Computed values of volume per atom and density for crystals of space group R-3m

Listed in the table are the volume per atom and density of 16 crystals of space group R-3m, computed with PBE using the unnamed code.

| crystal | volume per atom (Å³) | density (g/cm³) |
|---|---|---|
| Na2P3 | 20.6 | 2.2 |
| AlO5 | 9.5 | 3.1 |
| MoSi5 | 20.3 | 3.2 |
| Sc2S | 20.6 | 3.3 |
| Be3As2 | 17.9 | 3.3 |
| Al2Cd3P4 | 25.9 | 3.7 |
| Be3Cd2O3 | 14.0 | 4.5 |
| MnO | 11.5 | 5.1 |
| Ga2As3 | 20.5 | 5.9 |
| Ge4Sn | 21.6 | 6.3 |
| AgSi | 16.7 | 6.8 |
| Sn | 27.9 | 7.1 |
| Ti2Tl | 19.9 | 8.3 |
| Al3Ru4 | 13.7 | 8.4 |
| BBi | 18.4 | 9.9 |
| Re2B3 | 9.5 | 14.2 |

- Taking the mean volume per atom of the 3 crystals that contain oxygen gives 11.7 Å³, and the same mean for all the others gives 19.5 Å³.
- There is no obvious tendency connecting volume per atom and density in this table, so one cannot be used to guess the other.
- The relation we use throughout is simple. Density is the mean atomic mass over the volume per atom, and with units of u and Å³ the result must be multiplied by 1.6605 to give g/cm³.